Mean nearest-neighbour distance and transverse speed of sound for crystals of four elements

This section collects mean nearest-neighbour distance and transverse speed of sound for 14 crystals of four elements. All values are my own PBEsol results from GPAW.

| crystal | mean nearest-neighbour distance (Å) | transverse speed of sound (km/s) |
|---|---|---|
| Al2GaInSb4 (Cm) | 2.6697 | 2.3 |
| BeCd2Te2Se (P3m1) | 2.5670 | 1.5 |
| Al2InAs2N (I-4m2) | 2.2554 | 2.7 |
| K2NbSbO6 (Fm-3m) | 2.1458 | 4.8 |
| K2CuAsCl6 (Fm-3m) | 2.6469 | 2.2 |
| GeSnSeS (Pmc2_1) | 2.5115 | 2.1 |
| ZnPb2Te2S (P-3m1) | 2.9005 | 1.5 |
| Ba2BiAsO6 (Fm-3m) | 2.1330 | 3.0 |
| AlInB2O6 (R-3) | 1.5151 | 4.6 |
| Zn2CdHgS4 (P3m1) | 2.3755 | 2.1 |
| AlInCu2O4 (C2/m) | 1.8954 | 3.0 |
| ZrTiIrMo (F-43m) | 2.7532 | 2.8 |
| Rb2Mg2SbP (P4mm) | 3.0148 | 2.2 |
| AlIn4As3P2 (C2) | 2.4889 | 2.5 |

Crystals with a higher transverse speed of sound mostly have a smaller mean nearest-neighbour distance. ZrTiIrMo goes against this. Its transverse speed of sound is higher than that of Zn2CdHgS4 (2.8 km/s against 2.1 km/s), yet its mean nearest-neighbour distance is larger (2.7532 Å against 2.3755 Å). The mean nearest-neighbour distance ranges from 1.5151 Å for AlInB2O6 to 3.0148 Å for Rb2Mg2SbP.